# Crystals of space group P4mm: density, formation energy, lattice parameter a and maximum atomic spin moment

For each of 7 crystals of space group P4mm, the file records the density, formation energy, lattice parameter a and maximum atomic spin moment as calculated with AM05 using VASP 6.6.1.

```
crystal     density (g/cm³)  formation energy (eV/atom)   a (Å)  max. spin moment of an atom (μB)
FeCo3Ni3Pt           11.295                      −0.040  3.5471                               2.7
FeCo3Ni3Pd            9.696                       0.017  3.5434                               2.7
MnFeCo3Ni3            9.174                      −0.003  3.4771                               2.6
Mn3CoNiPt            10.575                      −0.031  2.9173                               3.6
Fe3CoNiPt            11.330                      −0.041  2.6404                               2.7
CoNiPtRu3            13.581                       0.148  2.6234                               0.9
CoNiCu3Pt            11.881                       0.079  2.6200                               1.7
```

Crystals with a higher formation energy generally have a smaller maximum atomic spin moment, although the pattern is not without exceptions. Mn3CoNiPt and Fe3CoNiPt go against this tendency. The formation energy of Mn3CoNiPt is higher (−0.031 eV/atom compared with −0.041 eV/atom), but its maximum atomic spin moment, at 3.6 μB, is larger than the 2.7 μB of Fe3CoNiPt. The largest maximum atomic spin moment in the table belongs to Mn3CoNiPt (3.6 μB), and the smallest to CoNiPtRu3 (0.9 μB).